CP2K 2026.2 calculations at the PBE level were carried out for 13 crystals of space group R-3m that contain tellurium, and the resulting lattice parameter a and density of states near the Fermi level are tabulated below.

```
crystal   a (Å)  DOS within 0.2 eV of the Fermi level (states/eV per atom)
HgPbTe2   4.520                                                        0.3
ZnPbTe2   4.350                                                        0.2
Cd2TeSe   4.176                                                        0.3
AlInTe2   4.173                                                        0.2
Hg2TeS    4.133                                                        0.6
AlAgTe2   4.098                                                        0.4
Cd2TeS    4.089                                                        0.3
Y4Te2Se   4.088                                                        0.9
Al4Te3    4.078                                                        0.4
GaCuTe2   4.065                                                        0.6
Sc4Te3    3.999                                                        0.8
Sc4Te2Se  3.894                                                        1.0
Mn2TeS    3.838                                                        0.5
```

- The largest lattice parameter a in the table is found for HgPbTe2 (4.520 Å), the smallest for Mn2TeS (3.838 Å).
- Crystals with a larger lattice parameter a tend to have a lower density of states near the Fermi level.
- An exception is formed by Y4Te2Se and Mn2TeS: the lattice parameter a of Y4Te2Se (4.088 Å) is larger than that of Mn2TeS (3.838 Å), yet its density of states near the Fermi level (0.9 states/eV per atom) is higher than that of Mn2TeS (0.5 states/eV per atom).